# Surface energy and band gap of films with (10-10) faces that contain sulfur

The table lists the surface energy and band gap of 12 films with (10-10) faces that contain sulfur, calculated with r2SCAN in the unnamed plane-wave code.

```
crystal               crystal structure    film  surface energy (J/m²)  band gap (eV)
Al2S3(10-10)                       R-3c   3.5 Å                  0.178           3.49
In2S3(10-10)                       R-3c   3.8 Å                  0.232           2.27
Zn2CdHg3Se3S3(10-10)               P31m   6.2 Å                  0.283           2.07
Zn3Cd3TeSe3S2(10-10)               P31m  18.9 Å                  0.345           1.83
KBiS2(10-10)                       R-3m   4.8 Å                  0.404           0.78
CdS(10-10)                     wurtzite  14.6 Å                  0.425           1.79
Mg2SnS3(10-10)                    P-3m1  13.1 Å                  0.664           1.38
CoS(10-10)                    NiAs type   8.6 Å                  0.715           0.00
NbS(10-10)                    NiAs type  14.1 Å                  0.902           0.00
LuS(10-10)                    NiAs type   9.4 Å                  0.937           0.00
TiS(10-10)                    NiAs type  11.3 Å                  1.140           0.00
ZrS(10-10)                    NiAs type  11.6 Å                  1.182           0.00
```

Where the band gap is larger, the surface energy is mostly lower. CdS(10-10) and KBiS2(10-10) run against this: CdS(10-10) has the larger band gap (1.79 eV against 0.78 eV), yet its surface energy is higher, 0.425 J/m² against 0.404 J/m². Values of surface energy range from 0.178 J/m² for Al2S3(10-10) to 1.182 J/m² for ZrS(10-10).